For 9 crystals of space group P6_3/mmc I calculated mean nearest-neighbour distance and density with LDA. The runs were done in Quantum ESPRESSO, and the results are in the table. Unlike the other columns, mean atomic mass follows from the formula and was not calculated.

| crystal | mean nearest-neighbour distance (Å) | density (g/cm³) | mean atomic mass (u) |
|---|---|---|---|
| LiHg3 | 2.91 | 13.12 | 152 |
| Rh | 2.66 | 12.85 | 103 |
| InAuO2 | 2.06 | 10.12 | 86 |
| LaMg2 | 3.19 | 4.04 | 63 |
| BaMg2 | 3.33 | 3.33 | 62 |
| NbS2 | 2.45 | 4.74 | 52 |
| Li2CuSb | 2.58 | 4.93 | 50 |
| AlCuO2 | 1.85 | 5.29 | 31 |
| BN | 1.44 | 2.36 | 12 |

The highest density in the table belongs to LiHg3 (13.12 g/cm³), the lowest to BN (2.36 g/cm³). There is a positive tendency between density and mean atomic mass. Where the density is higher, the mean atomic mass is mostly higher too.

AlCuO2 goes against this: its density is higher than that of LaMg2 (5.29 g/cm³ against 4.04 g/cm³), yet its mean atomic mass is lower (31 u against 63 u). The volume per atom explains it. LaMg2 has 25.68 Å³ per atom and AlCuO2 has 9.62 Å³. That is enough to make LaMg2 the less dense of the two despite its heavier atoms. Li2CuSb and BaMg2 are another exception: Li2CuSb has the higher density (4.93 g/cm³ against 3.33 g/cm³), yet its mean atomic mass is lower (50 u against 62 u). Why is BaMg2 less dense than Li2CuSb with heavier atoms? The volume per atom is 30.92 Å³ for BaMg2 and 16.76 Å³ for Li2CuSb, and density is mean atomic mass over that volume. The volume term wins.